## Lattice parameter a, minimum optical phonon frequency and maximum zone-centre phonon frequency without LO shift, computed for crystals of the WC type

For 12 crystals of the WC type, this entry gives lattice parameter a, minimum optical phonon frequency and maximum zone-centre phonon frequency without LO shift as obtained from MACE-MPA-0 calculations in MACE 0.3.16.

| crystal | a (Å) | min. optical phonon at Γ (cm⁻¹) | max. phonon at Γ, no LO shift (cm⁻¹) |
|---|---|---|---|
| NbRu | 2.9035 | 53 | 95.09 |
| AgPt | 2.8000 | 56 | 160.76 |
| AgRu | 2.7440 | 86 | 161.45 |
| RuMo | 2.7867 | 88 | 119.03 |
| CuIr | 2.6771 | 105 | 214.73 |
| FePd | 2.7353 | 116 | 227.29 |
| YTe | 4.1070 | 135 | 145.39 |
| MnNi | 2.4915 | 152 | 247.22 |
| MoSb | 3.5778 | 208 | 213.51 |
| HfS | 3.3949 | 241 | 272.18 |
| VN | 2.7664 | 324 | 353.19 |
| TaN | 2.9740 | 421 | 446.60 |

The lattice parameter a gives little guide to the minimum optical phonon frequency here. The lattice parameter a ranges from 2.4915 Å for MnNi to 4.1070 Å for YTe.